This page collects the calculated mean nearest-neighbour distance and surface energy of 12 films with (10-11) faces, obtained with MEAM in LAMMPS.

<table>
<tr><th>crystal</th><th>crystal structure</th><th>film</th><th>mean nearest-neighbour distance (Å)</th><th>surface energy (J/m²)</th></tr>
<tr><td>Zr(10-11)</td><td>hcp</td><td>9.9 Å</td><td>3.101</td><td>2.4</td></tr>
<tr><td>Al(10-11)</td><td>hcp</td><td>10.9 Å</td><td>2.822</td><td>0.7</td></tr>
<tr><td>NiPd(10-11)</td><td>R-3m</td><td>7.0 Å</td><td>2.523</td><td>1.5</td></tr>
<tr><td>Ni2Cu3(10-11)</td><td>R-3m</td><td>8.6 Å</td><td>2.477</td><td>1.6</td></tr>
<tr><td>Ti(10-11)</td><td>hcp</td><td>6.6 Å</td><td>2.819</td><td>2.4</td></tr>
<tr><td>Rh(10-11)</td><td>hcp</td><td>10.4 Å</td><td>2.681</td><td>2.7</td></tr>
<tr><td>CuPt(10-11)</td><td>R-3m</td><td>4.6 Å</td><td>2.517</td><td>1.7</td></tr>
<tr><td>MgAl4(10-11)</td><td>R-3m</td><td>10.1 Å</td><td>2.815</td><td>0.8</td></tr>
<tr><td>Ni4Pd(10-11)</td><td>R-3m</td><td>4.4 Å</td><td>2.460</td><td>1.8</td></tr>
<tr><td>Cu4Pt(10-11)</td><td>R-3m</td><td>4.5 Å</td><td>2.461</td><td>1.4</td></tr>
<tr><td>AlCo(10-11)</td><td>R-3m</td><td>7.0 Å</td><td>2.376</td><td>1.3</td></tr>
<tr><td>Cu(10-11)</td><td>hcp</td><td>7.9 Å</td><td>2.501</td><td>1.3</td></tr>
</table>

The mean nearest-neighbour distance ranges from 2.376 Å for AlCo(10-11) to 3.101 Å for Zr(10-11). The surface energy says little about the mean nearest-neighbour distance in this set of crystals.